### Point defects in crystals that contain molybdenum and their density of states near the Fermi level, outward shift of the neighbours and defect formation energy

We calculated the density of states near the Fermi level, outward shift of the neighbours and defect formation energy of 15 point defects in crystals that contain molybdenum with r2SCAN in the unnamed plane-wave code. The results are collected in the table below.

| crystal | crystal structure | defect | DOS within 0.4 eV of the Fermi level (states/eV per atom) | mean outward shift of neighbours (Å) | defect formation energy (eV) |
|---|---|---|---|---|---|
| AlMoB | Cmcm | Mo vacancy, cell of 29 atoms | 0.3 | -0.04 | 2.871 |
| TaCo6Mo | P-6m2 | Co vacancy (site 2 of 2), cell of 23 atoms | 0.9 | -0.01 | 1.882 |
| WMo7N8 | Pmm2 | Mo vacancy (site 5 of 5), cell of 31 atoms | 0.4 | 0.00 | -0.143 |
| Zr3WMo2N6 | R3 | Mo-on-Zr antisite (site 2 of 3), cell of 36 atoms | 0.3 | -0.03 | 2.312 |
| Ta3WMo2 | Amm2 | Ta-on-Mo antisite (8-fold site), cell of 24 atoms | 0.7 | 0.03 | 0.185 |
| Ta2Mo2AsP3 | Cm | Mo vacancy (site 1 of 2), cell of 23 atoms | 0.3 | -0.05 | 2.407 |
| TaMo3Se8 | – | Se vacancy (site 4 of 4), sheet, cell of 35 atoms | 0.4 | -0.08 | 2.858 |
| WMo | C2/m | W vacancy (next to 2 Mo and 6 W), cell of 23 atoms | 0.5 | -0.02 | 3.523 |
| Ru3Mo | P6_3/mmc | Ru vacancy, cell of 23 atoms | 1.0 | -0.01 | 2.625 |
| ReMoTe2S2 | Imm2 | S-on-Mo antisite, cell of 24 atoms | 0.4 | -0.18 | 3.412 |
| MoN | P6_3mc | Mo vacancy (site 1 of 2), cell of 31 atoms | 0.4 | 0.00 | -0.047 |
| OsMo3 | Pm-3n | Os-on-Mo antisite, cell of 32 atoms | 0.9 | -0.01 | 0.331 |
| Pd4Mo | R-3m | Pd-on-Mo antisite, cell of 35 atoms | 1.1 | 0.02 | -0.636 |
| Al8Mo3 | C2/m | Al vacancy (site 1 of 4), cell of 32 atoms | 0.3 | -0.05 | 2.641 |
| W3Mo2N5 | Cm | Mo vacancy (site 1 of 2), cell of 29 atoms | 0.4 | 0.03 | -1.655 |

As a rule of thumb for this table, the higher the defect formation energy, the smaller the outward shift of the neighbours. Not every pair of crystals follows it. Compare the W vacancy in WMo and the Mo vacancy in Ta2Mo2AsP3. The W vacancy in WMo has the higher defect formation energy, 3.523 eV against 2.407 eV. Its outward shift of the neighbours, however, is larger: -0.02 Å against -0.05 Å.

Two conventions apply to the defect energies: the defects are neutral, and atoms are exchanged with the pure elements.